Below are mean nearest-neighbour distance, elastic constant C44 and longitudinal speed of sound of 12 crystals of the Cu3Au type that contain palladium, calculated with EAM using LAMMPS 22 Jul 2025.

```
crystal  mean nearest-neighbour distance (Å)  C44 (GPa)  longitudinal speed of sound (km/s)
AlPd3                                  2.778      59.71                               4.713
Au3Pd                                  2.851      50.34                               3.517
Cu3Pd                                  2.617      56.52                               4.123
NiPd3                                  2.705      77.83                               4.760
FePd3                                  2.707      84.30                               4.977
Fe3Pd                                  2.617      78.88                               4.748
AuPd3                                  2.785      60.70                               4.114
CoPd3                                  2.703      89.64                               5.051
Ni3Pd                                  2.571      91.95                               4.965
Co3Pd                                  2.589      90.76                               5.134
PdPt3                                  2.763      81.89                               4.378
Pd3Pt                                  2.745      83.38                               4.685
```

A higher longitudinal speed of sound usually goes with a smaller mean nearest-neighbour distance. Compare FePd3 and Cu3Pd: the longitudinal speed of sound of FePd3 is higher (4.977 km/s against 4.123 km/s), while its mean nearest-neighbour distance is larger (2.707 Å against 2.617 Å). The mean nearest-neighbour distance ranges from 2.571 Å for Ni3Pd to 2.851 Å for Au3Pd.